### Calculated mean nearest-neighbour distance, density and effective electron mass of crystals that contain indium

Values of mean nearest-neighbour distance, density and effective electron mass are given for 6 crystals that contain indium. All were obtained from RPBE+D3 calculations performed with GPAW 26.7.0.

```
crystal      structure  mean nearest-neighbour distance (Å)  density (g/cm³)  electron mass (mₑ)
GaInTeSe           R3m                               2.6560            5.287               0.083
InP        zinc blende                               2.5689            4.638               0.052
AlGaInP3            Cm                               2.4053            3.756               0.132
AlGaIn2O6           R3                               1.9986            6.218               0.215
AlInO3             R3c                               1.9544            5.966               0.278
Al2GaInO6           R3                               1.9309            5.521               0.297
```

Crystals with a larger mean nearest-neighbour distance generally have a smaller effective electron mass. Although GaInTeSe has a larger mean nearest-neighbour distance than InP (2.6560 Å and 2.5689 Å), its effective electron mass of 0.083 mₑ is larger than the 0.052 mₑ of InP. The 3 crystals in the table that contain oxygen differ in mean effective electron mass from the others: 0.263 mₑ compared with 0.089 mₑ.